Calculated volume per atom, minimum optical phonon frequency and band gap for crystals of space group I-42m

These 9 crystals of space group I-42m are listed with their volume per atom, minimum optical phonon frequency and band gap, which we calculated with PBEsol in the unnamed plane-wave code. The mean atomic mass is not a calculated result. It follows directly from the formula.

| crystal | volume per atom (Å³) | mean atomic mass (u) | min. optical phonon at Γ (cm⁻¹) | band gap (eV) |
|---|---|---|---|---|
| SrHf2PbO6 | 13.6 | 74.78 | -85 | 3.42 |
| Li3PS4 | 19.1 | 22.50 | 91 | 2.79 |
| LaAl2BiO6 | 10.7 | 49.78 | -123 | 2.52 |
| CdAg2SiSe4 | 25.0 | 84.01 | 27 | 0.31 |
| CdAg2SiTe4 | 30.5 | 108.33 | 27 | 0.23 |
| Cu2HgSnTe4 | 29.5 | 119.60 | 36 | 0.00 |
| AlAgHg2Se4 | 26.4 | 106.49 | 22 | 0.00 |
| Cu2HgGeTe4 | 28.0 | 113.84 | 36 | 0.00 |
| AlNi2AgTe4 | 25.7 | 95.33 | 46 | 0.00 |

For the 4 crystals that contain tellurium, the mean band gap comes to 0.06 eV. The others average 1.81 eV. Crystals with a larger band gap tend to have a lower mean atomic mass, though not in every case. The trend fails for CdAg2SiTe4 and AlNi2AgTe4. CdAg2SiTe4 leads in band gap, 0.23 eV to 0.00 eV, and yet its mean atomic mass of 108.33 u is higher than the 95.33 u of AlNi2AgTe4.

In this table, a negative phonon frequency stands for an imaginary one. An imaginary frequency means the structure is not stable in this form. One limit of these calculations is that they do not show whether the crystals can be made. Some of them are purely on paper.